### Elastic constant C12, transverse speed of sound and minimum optical phonon frequency of crystals of space group P4_2/mnm

For 6 crystals of space group P4_2/mnm we calculated the elastic constant C12, transverse speed of sound and minimum optical phonon frequency with PBEsol in the unnamed plane-wave code, and the table collects those values. You get the mean atomic mass straight from the formula, so it isn't a calculated result.

```
crystal  C12 (GPa)  mean atomic mass (u)  transverse speed of sound (km/s)  min. optical phonon at Γ (cm⁻¹)
LuPt4P2     179.46                 145.3                             1.794                             25.3
LuCo4P2     171.78                  67.5                             3.438                             96.2
NbNi4P2     164.51                  55.7                             3.478                            126.8
LuPd4P2     146.03                  94.7                             1.709                             43.0
ZnO         105.52                  40.7                             2.476                             48.1
MgCu4P2      78.39                  48.6                             2.834                             82.6
```

Among these crystals, NbNi4P2 has the highest transverse speed of sound, 3.478 km/s, while LuPd4P2 has the lowest, 1.709 km/s. A crystal with a higher transverse speed of sound here usually also has a higher minimum optical phonon frequency, though it isn't a strict rule. Against the trend, LuPt4P2 has a higher transverse speed of sound than LuPd4P2, 1.794 km/s against 1.709 km/s, and a minimum optical phonon frequency that is lower, 25.3 cm⁻¹ against 43.0 cm⁻¹.